## Summary: density of states near the Fermi level, maximum atomic spin moment and degree of spin polarisation near the Fermi level of crystals of two elements

I calculated the density of states near the Fermi level, maximum atomic spin moment and degree of spin polarisation near the Fermi level of 6 crystals of two elements with r2SCAN+rVV10, using the unnamed plane-wave code, and the values are collected below. I list the mean atomic mass for reference. It comes from the formula, not from the calculations.

| crystal | structure | DOS within 0.2 eV of the Fermi level (states/eV per atom) | max. spin moment of an atom (μB) | degree of spin polarisation (%) | mean atomic mass (u) |
|---|---|---|---|---|---|
| FeNi | CsCl type | 1.33 | 3.123 | 78.06 | 57 |
| VTe2 | CdI2 type | 0.73 | 1.641 | 73.39 | 102 |
| Co7Ni2 | P-31m | 0.89 | 2.003 | 70.90 | 59 |
| TiCo | CsCl type | 0.61 | 1.385 | 67.57 | 53 |
| Co3W | Cu3Au type | 0.33 | 0.475 | 32.68 | 90 |
| Ni2Rh7 | P-31m | 1.29 | 0.914 | 6.40 | 93 |

Most crystals with a higher density of states near the Fermi level also have a larger maximum atomic spin moment. An exception to this tendency: Ni2Rh7 has a density of states near the Fermi level of 1.29 states/eV per atom, above the 0.73 states/eV per atom of VTe2, but its maximum atomic spin moment (0.914 μB) is smaller than that of VTe2 (1.641 μB). At the top of the range in density of states near the Fermi level is FeNi with 1.33 states/eV per atom, at the bottom Co3W with 0.33 states/eV per atom.